# Crystals that contain mercury: calculated band gap, volume per atom and density

Each row of the table below is one of 10 crystals that contain mercury. The columns give the band gap, volume per atom and density, which we calculated with r2SCAN in the unnamed code.

| crystal | structure | band gap (eV) | volume per atom (Å³) | density (g/cm³) |
|---|---|---|---|---|
| HgSb | WC type | 0.0 | 28.43 | 9.4 |
| Ag2HgSiSe4 | I-4 | 0.8 | 25.92 | 6.1 |
| Ti2Hg | P6/mmm | 0.0 | 17.68 | 9.3 |
| CdHgS2 | P-4m2 | 0.6 | 25.71 | 6.1 |
| NaHgF3 | cubic perovskite | 0.9 | 18.21 | 5.1 |
| HgTe | P4/mmm | 0.0 | 27.48 | 9.9 |
| Hg3S | P6/mmm | 0.0 | 34.62 | 7.6 |
| Cd3HgTe4 | I-42m | 0.7 | 35.31 | 6.2 |
| Cd3HgS4 | I-42m | 1.1 | 25.55 | 5.4 |
| HgSb2 | fluorite | 0.0 | 29.98 | 8.2 |

Averaged over the 3 crystals that contain cadmium, the band gap was 0.8 eV. Averaged over the others, it was 0.2 eV. When we sorted the crystals by density, the band gap mostly went the other way: where the density was higher, the band gap was usually smaller. The trend breaks for Cd3HgTe4 and CdHgS2. Although the density of Cd3HgTe4 is higher (6.2 g/cm³, compared with 6.1 g/cm³ for CdHgS2), the band gap of Cd3HgTe4 is larger (0.7 eV, compared with 0.6 eV).